### Reading a table of lattice parameter a, lattice parameter b and minimum direct gap for crystals of space group P2/m

Here we look at 6 crystals of space group P2/m. For each one, the lattice parameter a, lattice parameter b and minimum direct gap were computed with SCAN, using VASP 6.6.1, and the results are collected in the table.

```
crystal,a (Å),b (Å),minimum direct gap (eV)
ScAl2InN4,5.249,3.0557,2.3
Hf3TiO8,4.740,3.1461,2.8
LaScF6,4.401,3.9419,5.6
LaLuF6,4.436,3.9818,7.5
LaYF6,4.498,4.0526,7.8
BaSrZrHfO6,5.842,4.1606,4.1
```

A crystal with a larger minimum direct gap will, more often than not, also have a larger lattice parameter b. The trend breaks for LaLuF6 and BaSrZrHfO6: LaLuF6 has a larger minimum direct gap (7.5 eV, against 4.1 eV for BaSrZrHfO6), but the lattice parameter b of LaLuF6 is smaller, at 3.9818 Å against 4.1606 Å.

Of all the crystals listed, LaYF6 has the largest minimum direct gap and ScAl2InN4 the smallest minimum direct gap, with 7.8 eV and 2.3 eV. A mean minimum direct gap of 7.0 eV for the 3 crystals that contain lanthanum stands against 3.1 eV for all the others.